### Density of states near the Fermi level and density across a set of crystals of two elements

In CP2K, with optB88-vdW, the density of states near the Fermi level and density were calculated for 13 crystals of two elements, and the table reports the results.

| crystal | structure | DOS within 0.2 eV of the Fermi level (states/eV per atom) | density (g/cm³) |
|---|---|---|---|
| TiMo | CsCl type | 1.8 | 7.593 |
| YRh | CsCl type | 0.5 | 7.924 |
| ZnPt | CsCl type | 0.5 | 14.653 |
| ZrP | rock salt | 0.5 | 5.418 |
| AlCd | R-3m | 0.4 | 5.553 |
| HfSi2 | P6_422 | 0.4 | 7.895 |
| AlRh | CsCl type | 0.3 | 7.946 |
| SrSi2 | I4_1/amd | 0.3 | 3.472 |
| CdAg | CsCl type | 0.3 | 9.223 |
| YC2 | I4/mmm | 0.3 | 4.522 |
| RuB2 | Pmmn | 0.2 | 7.425 |
| TaAs | WC type | 0.2 | 11.937 |
| Si5C | I-4m2 | 0.0 | 2.527 |

The density of states near the Fermi level gives no clear indication of the density here. Among these crystals, ZnPt has the highest density, at 14.653 g/cm³, while Si5C has the lowest, at 2.527 g/cm³. Averaged over the 3 crystals that contain silicon, the density comes to 4.631 g/cm³. For the others the mean is 8.219 g/cm³.